# Results for crystals that contain germanium, density and volume per atom

Below are the density and volume per atom for 11 crystals that contain germanium, calculated with MACE-MPA-0 as implemented in MACE 0.3.16. The mean atomic mass column comes straight from the chemical formula rather than from the calculations.

```
crystal      structure  density (g/cm³)  volume per atom (Å³)  mean atomic mass (u)
NbIrGe            Pnma            12.61                 15.70                119.25
MnPtGe        P4_2/mmc             9.87                 18.10                107.55
Y4Pt4GeSn3       P-43m             8.85                 24.47                130.39
CoNiGe2           P2_1             8.68                 12.58                 65.72
GePb2C          P6_3mc             8.28                 25.03                124.76
ZnGeN2            R-3m             6.83                 10.09                 41.51
ZrTiGe2           Pmmn             6.66                 17.73                 71.09
La2TiGeO7       Cmc2_1             5.97                 12.91                 46.39
Ge2Sn2Te3Se         Cm             5.91                 29.68                105.56
SiGeO4            C2/m             5.13                  8.88                 27.45
Ti8Si5Ge3           Pm             5.07                 15.18                 46.33
```

NbIrGe has the highest density in the table at 12.61 g/cm³, while Ti8Si5Ge3 has the lowest at 5.07 g/cm³. There is a general tendency for the mean atomic mass to be higher where the density is higher, with some exceptions.

This does not hold for ZnGeN2 and Ge2Sn2Te3Se: the density of ZnGeN2 is higher (6.83 g/cm³ compared with 5.91 g/cm³), but its mean atomic mass is lower, 41.51 u against 105.56 u. The reason Ge2Sn2Te3Se ends up less dense than ZnGeN2 despite its heavier atoms is that each atom occupies more space, 29.68 Å³ compared with 10.09 Å³. Density is the mean atomic mass over the volume per atom, so the extra volume outweighs the extra mass. La2TiGeO7 and Ge2Sn2Te3Se are close in density (5.97 g/cm³ compared with 5.91 g/cm³) while their mean atomic mass values, 46.39 u and 105.56 u, are well apart.